## Worked example: elastic constant C11 and product of resistivity and mean free path of crystals of space group R32

A table of 8 crystals of space group R32 is given below, with the elastic constant C11 and product of resistivity and mean free path of each. These quantities were computed with PBEsol, and the unnamed code was used for the calculations.

| crystal | C11 (GPa) | resistivity × mean free path (×10⁻¹⁶ Ω m²) |
|---|---|---|
| In5Sn | 56.53 | 8.1 |
| Al5Mo | 223.15 | 19.5 |
| InAg5 | 156.23 | 11.0 |
| VW2N3 | 706.65 | 6.7 |
| InPd5 | 269.41 | 10.9 |
| PtRu5 | 609.14 | 7.5 |
| VMo2N3 | 677.38 | 7.0 |
| IrRu5 | 639.30 | 5.2 |

As a rule, crystals with a higher elastic constant C11 are seen to have a smaller product of resistivity and mean free path, although there are exceptions. Not all crystals follow the trend, as Al5Mo and In5Sn show. The elastic constant C11 is higher for Al5Mo (223.15 GPa versus 56.53 GPa), but the product of resistivity and mean free path of Al5Mo, 19.5 ×10⁻¹⁶ Ω m², is larger than that of In5Sn, 8.1 ×10⁻¹⁶ Ω m². For Al5Mo, the product of resistivity and mean free path is largest in the table, at 19.5 ×10⁻¹⁶ Ω m². For IrRu5, it is smallest, at 5.2 ×10⁻¹⁶ Ω m².